### Crystals of space group Cm that contain antimony: volume per atom, lattice parameter b, band gap and density

The table below lists volume per atom, lattice parameter b, band gap and density for 10 crystals of space group Cm that contain antimony, all calculated with PBEsol+D3(BJ) in SIESTA 5.4.2.

| crystal | volume per atom (Å³) | b (Å) | band gap (eV) | density (g/cm³) |
|---|---|---|---|---|
| Al4InSb2As3 | 26.0 | 4.1977 | 1.092 | 4.416 |
| Al3In2Sb2As3 | 27.0 | 4.2541 | 0.803 | 4.789 |
| AlGa3Sb4 | 28.3 | 4.3111 | 0.396 | 5.307 |
| AlGa6Sb2As5 | 24.1 | 4.0906 | 0.343 | 5.239 |
| Ga4SbAsP2 | 22.4 | 3.9879 | 0.202 | 4.971 |
| In4BSb2P3 | 24.6 | 4.0199 | 0.000 | 5.450 |
| GaIn4Sb3As2 | 30.2 | 4.4174 | 0.000 | 5.734 |
| GaIn4Sb2As3 | 29.0 | 4.3592 | 0.000 | 5.707 |
| GaIn4Sb2P3 | 27.1 | 4.2392 | 0.000 | 5.301 |
| In5Sb2As3 | 30.2 | 4.4194 | 0.000 | 5.729 |

The largest lattice parameter b in the table belongs to In5Sb2As3 at 4.4194 Å, and the smallest to Ga4SbAsP2 at 3.9879 Å. Crystals with a larger lattice parameter b mostly have a larger volume per atom as well, though not in every case. An exception shows up with Al3In2Sb2As3, whose lattice parameter b of 4.2541 Å is larger than that of GaIn4Sb2P3 (4.2392 Å). Its volume per atom, 27.0 Å³, is nonetheless smaller than the 27.1 Å³ of GaIn4Sb2P3.